Calculated defect formation energy and maximum gap near the Fermi level for point defects in crystals that contain selenium

We calculate the defect formation energy and maximum gap near the Fermi level of 14 point defects in crystals that contain selenium with r2SCAN+D3(BJ), using GPAW, and collect the results below.

| crystal | crystal structure | defect | defect formation energy (eV) | max. gap near the Fermi level (eV) |
|---|---|---|---|---|
| In2TeSe | R3m | Se-on-Te antisite, cell of 28 atoms | -0.495 | 0.6 |
| GaIn3Se3S | P3m1 | Se-on-S antisite, cell of 32 atoms | 0.202 | 0.9 |
| ZrSe2 | CdI2 type | Cu interstitial, cell of 28 atoms | 0.367 | 0.6 |
| W2SeS3 | P3m1 | Se-on-W antisite (next to 6 S), cell of 24 atoms | 6.334 | 0.5 |
| In4Se3S | P3m1 | S vacancy, cell of 31 atoms | 2.984 | 0.6 |
| Sb2Te2Se | Cm | O interstitial, cell of 31 atoms | -0.822 | 0.4 |
| PtSn3Se8 | P2/m | Pt interstitial, cell of 25 atoms | 1.054 | 0.2 |
| WTeSe | P6_3mc | Te-on-Se antisite, cell of 24 atoms | 0.750 | 0.9 |
| Ga7InTe3Se5 | P3m1 | Te-on-Se antisite (site 1 of 5), cell of 48 atoms | 0.434 | 0.7 |
| GeSn3Se4S4 | P-3m1 | Kr interstitial, cell of 37 atoms | 1.694 | 0.6 |
| ZrSnSeS3 | P3m1 | S-on-Sn antisite, cell of 24 atoms | 3.255 | 0.8 |
| SiSe2 | P2_1/c | Si vacancy (site 2 of 2), cell of 23 atoms | 2.227 | 2.1 |
| Ga4Se3S | P3m1 | Ga vacancy (site 1 of 8), cell of 47 atoms | 2.692 | 1.4 |
| Sn2SeS3 | Cm | Se vacancy (site 2 of 2), cell of 23 atoms | 1.786 | 0.8 |

The Se-on-W antisite in W2SeS3 tops the table in defect formation energy with 6.334 eV. The O interstitial in Sb2Te2Se sits at the bottom with -0.822 eV. Across the table, the defect formation energy and the maximum gap near the Fermi level vary without a clear connection. The defects carry no charge. Their energies assume that atoms are exchanged with the pure elements.